Maximum atomic spin moments in a set of crystals of space group P3m1

To get a feel for how such data can be read, we start from a table of 8 crystals of space group P3m1. Their maximum atomic spin moments were calculated with r2SCAN in GPAW. The structures used here were not relaxed with the same method but had been relaxed beforehand with PBEsol. One column needs no calculation at all: the mean atomic mass comes straight from the formula of each crystal.

```
crystal,max. spin moment of an atom (μB),mean atomic mass (u)
AlCo,1.7,42.96
Co2BrN,1.9,52.94
Co5Ni3SiGe3,1.2,59.73
Fe2Co2NiPd,2.9,65.78
FeCoPd,3.0,73.73
FeCo3Pd2,3.1,74.25
FeCo3Pt2,3.1,103.80
MnCoPt2,3.6,126.01
```

The maximum atomic spin moment and the mean atomic mass generally go up together here: where the maximum atomic spin moment is larger, the mean atomic mass is usually higher too. An exception can be found in AlCo and Co5Ni3SiGe3. With 1.7 μB, AlCo has a larger maximum atomic spin moment than Co5Ni3SiGe3 with 1.2 μB, yet its mean atomic mass (42.96 u) is lower than the mean atomic mass of Co5Ni3SiGe3 (59.73 u). If we separate the crystals that contain iron from the others, we find a mean maximum atomic spin moment of 3.0 μB for these 4 and 2.1 μB for the remaining ones. If we sort the table by maximum atomic spin moment, MnCoPt2 comes out on top with 3.6 μB, and Co5Ni3SiGe3 sits at the bottom with 1.2 μB.